Values of defect formation energy and maximum shift of a host atom calculated for hydrogen interstitials in crystals that contain silicon

For 11 hydrogen interstitials in crystals that contain silicon, the defect formation energy and maximum shift of a host atom were calculated with MACE-MPA-0. The calculations were performed with MACE 0.3.16, and the results are collected in the table.

| crystal | crystal structure | defect | defect formation energy (eV) | max. shift of a host atom (Å) |
|---|---|---|---|---|
| SiC | wurtzite | H interstitial, cell of 49 atoms | 2.106 | 0.04 |
| Si5GeC6 | P3m1 | H interstitial, cell of 49 atoms | 1.758 | 0.66 |
| MoSi2 | P6_222 | H interstitial, cell of 28 atoms | 1.236 | 0.16 |
| W2MoSi6 | Fmmm | H interstitial, cell of 28 atoms | 1.198 | 0.16 |
| Si3Ge | P2_1/m | H interstitial, cell of 33 atoms | 1.004 | 0.47 |
| LiGaSiO4 | C2/m | H interstitial, cell of 29 atoms | 0.826 | 0.47 |
| Si3SnO8 | Cmmm | H interstitial, cell of 25 atoms | 0.660 | 0.24 |
| SiGeO4 | I4_1md | H interstitial, cell of 49 atoms | 0.488 | 0.21 |
| HfSi2GeO8 | Pmm2 | H interstitial, cell of 25 atoms | 0.340 | 0.18 |
| Si3N4 | I-43d | H interstitial, cell of 29 atoms | 0.289 | 0.09 |
| SiGe3Sn2N8 | Pm | H interstitial, cell of 29 atoms | -0.339 | 0.47 |

For the crystals in the table, the maximum shift of a host atom gives no clear indication of the defect formation energy. Defect energies are reported for neutral defects, with atoms exchanged with the pure elements.